**Density, density of states near the Fermi level and volume per atom of crystals that contain tin**

Listed below are 10 crystals that contain tin with their density, density of states near the Fermi level and volume per atom, as obtained from PBEsol calculations in GPAW. The mean atomic mass listed in the table follows from the formula of each crystal rather than from the computed results.

```
crystal	mean atomic mass (u)	density (g/cm³)	DOS within 0.2 eV of the Fermi level (states/eV per atom)	volume per atom (Å³)
Ta3Sn (P6_3/mmc)	165	14.902	1.093	18.4
Hf6SiSnB (P-6)	137	12.237	0.505	18.5
Cu3Au3Sn2 (Amm2)	127	12.706	0.272	16.6
Ni2SnBi (P-6m2)	111	10.469	0.536	17.6
Sr2Sn2Te3Se3 (Cm)	103	5.472	0.186	31.3
Ta4Ge2SnC3 (P3m1)	102	10.097	0.500	16.8
Mo3Sn (P6_3/mmc)	102	10.273	0.660	16.4
Sn2P (I4_1/amd)	89	6.518	0.369	22.8
NaSn (P4/mmm)	71	4.671	0.450	25.2
CuSnO3 (R-3)	46	6.794	0.556	11.3
```

The highest density in the table is found for Ta3Sn (14.902 g/cm³), the lowest for NaSn (4.671 g/cm³). For most crystals in the table, a higher mean atomic mass is accompanied by a higher density. An exception to this tendency is Sr2Sn2Te3Se3: its mean atomic mass is higher than that of CuSnO3 (103 u against 46 u), yet its density is lower (5.472 g/cm³ against 6.794 g/cm³). That Sr2Sn2Te3Se3 is less dense than CuSnO3 while having heavier atoms is accounted for by the room each atom occupies, 31.3 Å³ compared with 11.3 Å³.